Band gap and formation energy of crystals of space group I-42m

We calculated the band gap and formation energy of 17 crystals of space group I-42m with PBEsol, using CP2K 2026.2. The results are shown in the table below. We should keep in mind that the mean atomic mass is not a calculated result. It is simply read off from the formula. Calculations of this kind do not tell us whether all of these crystals can actually be made. Some of them exist only on paper.

| crystal | mean atomic mass (u) | band gap (eV) | formation energy (eV/atom) |
|---|---|---|---|
| Au3PTe4 | 142 | 0.0 | 0.16 |
| Rb3NbTe4 | 107 | 1.4 | -0.60 |
| Rb3NbSe4 | 83 | 2.0 | -0.96 |
| BaSrHf2O6 | 68 | 3.9 | -3.53 |
| ZrHf3O8 | 63 | 4.5 | -3.65 |
| Al4SbAs3 | 57 | 1.0 | -0.33 |
| HfZnGa2N4 | 55 | 2.1 | -0.81 |
| Cs3NbO8 | 52 | 2.8 | -1.48 |
| Zr3TiS8 | 48 | 0.5 | -1.40 |
| BaAl2SnO6 | 41 | 0.9 | -2.38 |
| Rb3NbO8 | 40 | 2.8 | -1.46 |
| Zr3TiO8 | 37 | 3.4 | -3.41 |
| Rb2KVO8 | 32 | 1.1 | -1.35 |
| SrCaTi2O6 | 32 | 2.2 | -3.24 |
| K3NbO8 | 28 | 2.7 | -1.47 |
| Na3NbO8 | 24 | 2.7 | -1.38 |
| Li3NbO8 | 20 | 2.3 | -1.43 |

Of all the crystals in the table, ZrHf3O8 has the largest band gap, at 4.5 eV, and Au3PTe4 has the smallest band gap, at 0.0 eV. There is a tendency in the table: where the band gap is larger, the formation energy is usually lower. It is a tendency, not a strict law, so some crystals may not follow it. We can see an exception when we compare Na3NbO8 with BaAl2SnO6. Na3NbO8 has the larger band gap (2.7 eV against 0.9 eV), and yet its formation energy of -1.38 eV/atom is higher than the -2.38 eV/atom of BaAl2SnO6. Likewise, Rb3NbTe4 and Zr3TiS8 do not fit the tendency. The band gap of Rb3NbTe4 (1.4 eV) is larger than that of Zr3TiS8 (0.5 eV), while the formation energy of Rb3NbTe4 (-0.60 eV/atom) is higher than the formation energy of Zr3TiS8 (-1.40 eV/atom). The 3 crystals that contain hafnium have a mean band gap of 3.5 eV, while the rest have a mean of 1.8 eV.